**Calculated densities of crystals that contain cadmium**

For 10 crystals that contain cadmium we compute the densities with SevenNet-l3i5, using SevenNet 0.13.0, and collect the results in the table below. Unlike the other columns, the mean atomic mass requires no calculation, since the formula determines it.

| crystal | mean atomic mass (u) | density (g/cm³) |
|---|---|---|
| In8CdPt (C222) | 123 | 7.8 |
| ZnCdTe2 (R-3m) | 108 | 6.8 |
| Cd6Te3Se2S (Cm) | 104 | 5.3 |
| Cd3HgSeS3 (Pm) | 89 | 5.4 |
| TiCdCu2Se4 (I-42m) | 75 | 5.2 |
| Mg2Cd2SeS3 (P3m1) | 56 | 3.6 |
| MgCd3O4 (Pm) | 53 | 5.6 |
| ZnCdO2 (Pmn2_1) | 52 | 6.0 |
| In2CdGeO6 (R3) | 51 | 6.8 |
| ZnCd2F6 (P-3m1) | 45 | 5.8 |

In8CdPt shows the highest density in the table (7.8 g/cm³), while Mg2Cd2SeS3 shows the lowest (3.6 g/cm³). We find no clear connection between the density and the mean atomic mass of these crystals. Averaged over the 4 crystals that contain selenium, the density is 4.9 g/cm³. For the rest of the table it is 6.5 g/cm³.